# Computed work function and density of states near the Fermi level of films that contain titanium

Here 8 films that contain titanium are listed with work function and density of states near the Fermi level. These values were calculated in CP2K with rev-vdW-DF2. These calculations start from structures relaxed with r2SCAN.

```
crystal          crystal structure    film  work function (eV)  DOS within 0.2 eV of the Fermi level (states/eV per atom)
TiTaSi2Ge2(100)                 C2   8.5 Å               4.474                                                        0.5
TiSi(001)                     Pnma   7.4 Å               4.300                                                        1.1
HfTiNbC3(110)                 I4mm   8.9 Å               4.246                                                        0.2
TiCu(001)                   P4/nmm  11.7 Å               3.835                                                        1.1
TiW(100)                      Cmmm  11.0 Å               3.762                                                        1.3
Ti3CN2(010)                   Cmmm   6.4 Å               3.679                                                        0.3
HfTi3N2(010)                  Amm2  10.4 Å               3.665                                                        0.8
HfTi4N4(001)                  I4/m   8.4 Å               3.107                                                        0.5
```

Of the crystals in the table, TiW(100) has the highest density of states near the Fermi level, at 1.3 states/eV per atom. The lowest density of states near the Fermi level belongs to HfTiNbC3(110), at 0.2 states/eV per atom. Across this table, knowing the work function of a crystal says little about its density of states near the Fermi level. The crystals Ti3CN2(010) and HfTi3N2(010) have nearly the same work function, 3.679 eV and 3.665 eV. Their density of states near the Fermi level differs clearly, with 0.3 states/eV per atom for Ti3CN2(010) and 0.8 states/eV per atom for HfTi3N2(010).